## Defect formation energy and outward shift of the neighbours of point defects in crystals that contain silicon

Listed here are 10 point defects in crystals that contain silicon, each with its defect formation energy and outward shift of the neighbours as calculated in GPAW at the PBEsol level.

```
crystal,crystal structure,defect,defect formation energy (eV),mean outward shift of neighbours (Å)
Si2Ge5C5,Pm,"C-on-Si antisite (3-fold site), cell of 24 atoms",3.5,0.0
SiGe5N8,Pm,"N vacancy (site 2 of 8), cell of 27 atoms",3.4,-0.1
Si4GeC,P3m1,"Si vacancy (site 4 of 4), cell of 23 atoms",1.0,-0.4
Si11Ge5,Pm,"Ge vacancy (site 4 of 5), cell of 31 atoms",3.2,-0.2
Si2Ge3,R-3m,"Ge-on-Si antisite (next to 4 Ge), cell of 30 atoms",0.0,0.0
NaSi2,P4_132,"Na-on-Si antisite, cell of 24 atoms",1.3,0.4
TiSiGe,F222,"Ti vacancy (next to 4 Ge and 6 Si), cell of 35 atoms",3.7,0.0
Si4SnC5,I-4,"Sn-on-C antisite (next to 4 Si), cell of 40 atoms",6.1,0.4
TiSiC2,P3m1,"Si-on-C antisite (next to 3 Si and 1 Ti), cell of 36 atoms",1.7,0.3
NaAlSi,P4/nmm,"Na-on-Al antisite, cell of 24 atoms",1.5,0.2
```

Taken as a group, the 6 crystals that contain germanium have a mean outward shift of the neighbours of -0.1 Å, the others one of 0.3 Å. The outward shift of the neighbours does not follow the defect formation energy in any recognisable pattern across this set.

These energies describe neutral defects, where atoms are exchanged with the pure elements.